**Computed formation energies of crystals that contain selenium**

This table gives the formation energies of 8 crystals that contain selenium. The values are results of calculations with PBEsol in VASP. The column for mean atomic mass is taken from the formula alone, not from the calculations.

| crystal | formation energy (eV/atom) | mean atomic mass (u) |
|---|---|---|
| Hg5TeSeS3 (Imm2) | −0.16 | 131 |
| Cd2Hg2TeSe3 (P3m1) | −0.34 | 124 |
| Cs2PbSe3 (Cmcm) | −0.71 | 118 |
| CdPbSeS (I-4m2) | −0.48 | 108 |
| Zn2CdHgTe2Se2 (Pm) | −0.41 | 107 |
| MgCdTeSe (I2_12_12_1) | −0.73 | 86 |
| Mg3Te2Se (P-6m2) | −0.87 | 68 |
| NaFeSe2 (P4_12_12) | −0.49 | 59 |

The formation energy reaches its maximum for Hg5TeSeS3 and its minimum for Mg3Te2Se. The two values are −0.16 eV/atom and −0.87 eV/atom. Crystals with a higher mean atomic mass tend to have a higher formation energy as well. The rule is not strict.

Not every pair follows this. Cs2PbSe3 has a mean atomic mass of 118 u, and Zn2CdHgTe2Se2 one of 107 u. The formation energy of Cs2PbSe3 is lower, however, at −0.71 eV/atom compared with −0.41 eV/atom. Another exception appears when MgCdTeSe is compared with NaFeSe2. MgCdTeSe has a higher mean atomic mass (86 u against 59 u). Its formation energy is still lower (−0.73 eV/atom against −0.49 eV/atom). The mean formation energy is −0.30 eV/atom among the 3 crystals that contain mercury. It is −0.66 eV/atom among all other entries.